The table below lists the defect formation energy and maximum shift of a host atom of 10 point defects in crystals that contain silicon. I calculated all values with PET-OMAD-S in UPET 0.3.1.

```
crystal     crystal structure                                                                                defect  defect formation energy (eV)  max. shift of a host atom (Å)
Ti2Si3Ge                   C2                                  Ti vacancy (next to 3 Ge and 7 Si), cell of 35 atoms                         3.770                           0.13
NbW2Si6                  C222                                                    Si-on-W antisite, cell of 36 atoms                         3.713                           0.19
W2MoSi6                  Fmmm                                                           W vacancy, cell of 26 atoms                         3.481                           0.03
Si3Ge5                   Pmm2  Ge vacancy (site 2 of 4), +0.75% biaxial strain in the (100) plane, cell of 31 atoms                         2.439                           0.48
TiPtSi2                    Pm                                  Pt vacancy (next to 4 Pt and 6 Si), cell of 31 atoms                         1.992                           0.24
SiO2                   P3_221                                                      H interstitial, cell of 28 atoms                         1.455                           0.50
SiGe4Sn                    C2                                                     Li interstitial, cell of 25 atoms                        −0.216                           0.24
SiGe2Pb3                 P3m1                           Ge-on-Pb antisite (next to 1 Ge and 3 Si), cell of 24 atoms                        −0.335                           0.22
Si4Ge2SnC3                R3m                                      C-on-Ge antisite (3-fold site), cell of 30 atoms                        −0.522                           0.36
Zr3Ti2Si3            P6_3/mcm                                                      B interstitial, cell of 33 atoms                        −0.914                           0.01
```

The maximum shift of a host atom tells me little about the defect formation energy here. The two do not seem to be related in any clear way. If I sort the table by defect formation energy, the Ti vacancy in Ti2Si3Ge comes out on top at 3.770 eV and the B interstitial in Zr3Ti2Si3 at the bottom at −0.914 eV.